The table below lists the ionisation energy, band gap and electron affinity of 9 films with (010) faces, calculated with revPBE+D3(BJ) in VASP 6.6.1. The calculations were performed on structures that had been relaxed with PBEsol beforehand.

| crystal | crystal structure | film | ionisation energy (eV) | band gap (eV) | electron affinity (eV) |
|---|---|---|---|---|---|
| In3Sb2P(010) | Imm2 | 20.1 Å | 4.4 | 0.301 | 4.141 |
| LiAsSe2(010) | Cc | 13.5 Å | 5.1 | 0.652 | 4.415 |
| ZnCd3Te4(010) | Cm | 11.3 Å | 5.2 | 1.719 | 3.487 |
| Al5As3P2(010) | Cm | 4.0 Å | 5.7 | 2.055 | 3.639 |
| Sr2Cl3F(010) | – | 13 Å, F at the surface | 6.3 | 5.095 | 1.250 |
| Sr2ICl3(010) | – | 13 Å, I at the surface | 6.6 | 4.136 | 2.442 |
| Sr2BrCl3(010) | – | 13 Å, Br at the surface | 7.1 | 4.802 | 2.290 |
| CaCdS2O8(010) | Amm2 | 10.4 Å | 7.4 | 3.800 | 3.615 |
| SrCl2(010) | – | 13 Å, Cl at the surface | 7.4 | 5.336 | 2.104 |

On the whole, a higher ionisation energy is accompanied by a larger band gap. CaCdS2O8(010) and Sr2Cl3F(010) go against this tendency. CaCdS2O8(010) has the higher ionisation energy of the two (7.4 eV against 6.3 eV). Yet its band gap is smaller: 3.800 eV against 5.095 eV. Averaged over the 4 crystals that contain chlorine, the ionisation energy is 6.8 eV. The remaining crystals average 5.6 eV.